Computed electron affinity, minimum direct gap and ionisation energy for films that contain nitrogen

Here we look at 7 films that contain nitrogen. For each one, PBE0@PBE calculations in GPAW gave the electron affinity, minimum direct gap and ionisation energy shown in the table. The structures used here come from an earlier relaxation with PBEsol, a different method.

| crystal | crystal structure | film | electron affinity (eV) | minimum direct gap (eV) | ionisation energy (eV) |
|---|---|---|---|---|---|
| BN(110) | zinc blende | 12.7 Å | 3.3 | 5.330 | 7.96 |
| YIn2N3(010) | Immm | 7.2 Å | 3.1 | 1.929 | 5.01 |
| Ga5In3Sb2N10(11-20) | – | 8 Å, Sb at the surface | 3.1 | 2.952 | 6.02 |
| GaAlN2(11-20) | P3m1 | 9.4 Å | 2.7 | 4.340 | 7.09 |
| AlN(10-10) | wurtzite | 5.4 Å | 2.5 | 4.636 | 7.00 |
| Ba3GaN3(0001) | P6_3/m | 8.5 Å | 1.8 | 2.310 | 3.93 |
| YAlN2(11-20) | P3m1 | 6.9 Å | 1.5 | 3.584 | 5.09 |

The minimum direct gap ranges from 1.929 eV for YIn2N3(010) up to 5.330 eV for BN(110). There is a clear tendency in the table. Crystals whose ionisation energy is higher usually have a minimum direct gap that is larger. Ba3GaN3(0001) and YIn2N3(010) break the rule: YIn2N3(010) has a higher ionisation energy (5.01 eV against 3.93 eV) and still a smaller minimum direct gap (1.929 eV against 2.310 eV).